Calculated with rev-vdW-DF2 in VASP, the work function, energy above the bulk and mean nearest-neighbour distance of 13 single layers that contain selenium are listed here.

```
crystal,work function (eV),energy above the bulk (J/m²),mean nearest-neighbour distance (Å)
Zr4Te5Se3,5.04,0.36,2.775
ZrMoTe2Se2,4.99,0.37,2.668
Ga2TeSe2,5.43,0.32,2.611
PtTeSe,5.13,0.60,2.604
GeSe2,5.76,0.33,2.581
Ti2MoSn2Se10,5.65,0.38,2.576
VSn2Se6,6.01,0.38,2.562
NbMoSe4,5.70,0.44,2.560
Ta2PdSe6,5.28,0.36,2.540
ReMoSe4,4.60,0.39,2.523
AlCuSe2,4.64,0.33,2.501
HfTiSe2S2,5.69,0.34,2.498
MnPSe3,5.03,0.30,2.322
```

The highest energy above the bulk is that of PtTeSe, at 0.60 J/m², and the lowest is that of MnPSe3, at 0.30 J/m². Energy above the bulk and mean nearest-neighbour distance show no clear relation in this table.